The table below lists the distance to the site's neighbours, maximum atomic spin moment and gap between filled and empty levels of 7 nitrogen-doped crystals, which I calculated with PBE in the unnamed code.

\begin{tabular}{lrrrrr}
\hline
crystal & crystal structure & defect & mean distance to neighbours (Å) & max. spin moment of an atom (μB) & gap between filled and empty levels (eV) \\
\hline
Y2O3 & C2/m & N-doped, cell of 30 atoms & 2.5796 & 0.65 & 0.3 \\
YInO3 & R32 & N-doped, cell of 30 atoms & 2.2978 & 0.65 & 0.5 \\
GaIn3O6 & R3 & N-doped, cell of 40 atoms & 2.1936 & 0.58 & 0.6 \\
Sc2O3 & C2/m & N-doped, cell of 30 atoms & 2.2540 & 0.56 & 0.7 \\
Na2TaNbO6 & R3 & N-doped, cell of 30 atoms & 2.0269 & 0.51 & 0.0 \\
Nb2O5 & Pbam & N-doped, cell of 28 atoms & 1.8825 & 0.49 & 0.6 \\
Mg2ZnO3 & P-3m1 & N-doped, cell of 24 atoms & 2.1403 & 0.44 & 0.0 \\
\hline
\end{tabular}

As a rough rule, the larger the maximum atomic spin moment, the larger the distance to the site's neighbours, with some exceptions. Not every pair fits. For N-doped GaIn3O6 and N-doped Sc2O3 the maximum atomic spin moment is 0.58 μB and 0.56 μB, the distance to the site's neighbours 2.1936 Å and 2.2540 Å, so N-doped GaIn3O6 has the smaller distance to the site's neighbours in spite of its larger maximum atomic spin moment. At one end of the range in distance to the site's neighbours stands N-doped Y2O3 with 2.5796 Å, at the other N-doped Nb2O5 with 1.8825 Å.